The data set covers 14 crystals of space group C2/m. For each crystal it gives formation energy and degree of spin polarisation near the Fermi level, calculated with PBE using GPAW.

| crystal | formation energy (eV/atom) | degree of spin polarisation (%) |
|---|---|---|
| TiWSn6 | 0.3522 | 7.1 |
| MnCoNi6 | -0.0318 | 61.5 |
| Co2Ru | 0.1672 | 24.4 |
| Fe4NiPd2Pt | -0.0958 | 53.6 |
| Co2Ir | 0.0491 | 26.8 |
| Fe4Co2NiPt | -0.0432 | 60.1 |
| Ni5Ag2 | 0.1999 | 73.1 |
| Ba2RuPbO6 | -1.6065 | 19.4 |
| MnFe6 | 0.0326 | 48.4 |
| Co3NiCu2 | 0.1291 | 74.4 |
| FeCo2Pt3 | -0.1325 | 63.5 |
| NbCr3C4 | -0.0484 | 31.1 |
| Ni3Pd2 | 0.0427 | 80.1 |
| Mg2FeB6 | -0.0934 | 18.4 |

The formation energies and the degrees of spin polarisation near the Fermi level in this table are not clearly related. The 6 crystals that contain nickel have a mean degree of spin polarisation near the Fermi level of 67.1 %. The others have a mean of 29.9 %.